The table below lists the calculated Debye temperature and band gap of 14 crystals that contain aluminium. All values were obtained with PBEsol in Quantum ESPRESSO 7.5.

\begin{tabular}{lrrr}
\hline
crystal & structure & elastic Debye temperature (K) & band gap (eV) \\
\hline
AlGa2InO6 & P-3m1 & 543.1 & 2.19 \\
Al2Os & I4/mmm & 536.8 & 0.28 \\
HfAl3 & Cu3Au type & 421.4 & 0.00 \\
AlB2 & P6/mmm & 1046.3 & 0.00 \\
La2ScAlO6 & Cm & 428.0 & 3.12 \\
Al2O3 & R-3 & 934.3 & 5.81 \\
Al3RhRu2 & P-3m1 & 543.9 & 0.00 \\
CdAl2O4 & spinel & 554.6 & 2.75 \\
Ta3AlC & Pm-3m & 153.5 & 0.00 \\
TaAlPt & half-Heusler & 331.4 & 0.57 \\
AlIn3As4 & P-43m & 263.0 & 0.18 \\
AlGaIn2O6 & R-3 & 545.9 & 1.95 \\
SrAl2H2 & P-3m1 & 476.7 & 0.00 \\
LaAlO3 & R-3c & 412.9 & 3.97 \\
\hline
\end{tabular}

The band gap does not follow the Debye temperature in any evident way for this set of crystals.